Crystals of space group I4/mmm compared by maximum atomic spin moment and band gap

Listed below are 7 crystals of space group I4/mmm with their maximum atomic spin moment and band gap, each worked out in VASP 6.6.1 with HSE06. The crystal structures had been relaxed beforehand with PBEsol.

| crystal | max. spin moment of an atom (μB) | band gap (eV) |
|---|---|---|
| Nd2NiO4 | 2.812 | 0.00 |
| K2NiO2 | 1.409 | 3.61 |
| Co3N2 | 1.300 | 0.00 |
| Cs2MnF4 | 4.626 | 5.25 |
| Na2MnF4 | 4.595 | 3.81 |
| Rb2MnF4 | 4.620 | 4.95 |
| K2MnF4 | 4.603 | 4.83 |

No crystal here goes above the maximum atomic spin moment of Cs2MnF4, which is 4.626 μB, or below that of Co3N2, which is 1.300 μB. On the whole, crystals with a larger maximum atomic spin moment also have a larger band gap, though not every pair follows this. Not every crystal fits, though. Nd2NiO4 has a larger maximum atomic spin moment than K2NiO2 (2.812 μB against 1.409 μB), yet a smaller band gap (0.00 eV against 3.61 eV). Taking the 4 crystals that contain fluorine on their own, their maximum atomic spin moment averages 4.611 μB. For the remaining crystals the mean is 1.840 μB.